Crystals that contain ruthenium compared by minimum optical phonon frequency, bulk modulus and formation energy

We calculated the minimum optical phonon frequency, bulk modulus and formation energy of 8 crystals that contain ruthenium with r2SCAN. The calculations used VASP. The table gives the results.

```
crystal   structure  min. optical phonon at Γ (cm⁻¹)  bulk modulus (GPa)  formation energy (eV/atom)
TiAlRu2     Heusler                           192.17               227.3                       -0.84
TiNbRu2     Heusler                           183.68               242.1                       -0.54
NiRu         P4/mmm                           183.47               276.3                        0.18
RuSi          P2_13                           164.80               222.4                       -0.65
Al2Ru          Fddd                           134.04               186.1                       -0.78
RuAs2          Pnnm                           133.99               164.1                       -0.46
RuSb2          Pnnm                            93.45               126.8                       -0.29
ThRu2Ge2     I4/mmm                            88.47               164.0                       -0.75
```

The bulk modulus ranges from 126.8 GPa for RuSb2 to 276.3 GPa for NiRu. In most cases, a higher minimum optical phonon frequency goes with a higher bulk modulus. Compare TiAlRu2 with NiRu. The minimum optical phonon frequency of TiAlRu2 is higher, at 192.17 cm⁻¹ against 183.47 cm⁻¹. But its bulk modulus is lower, at 227.3 GPa against 276.3 GPa.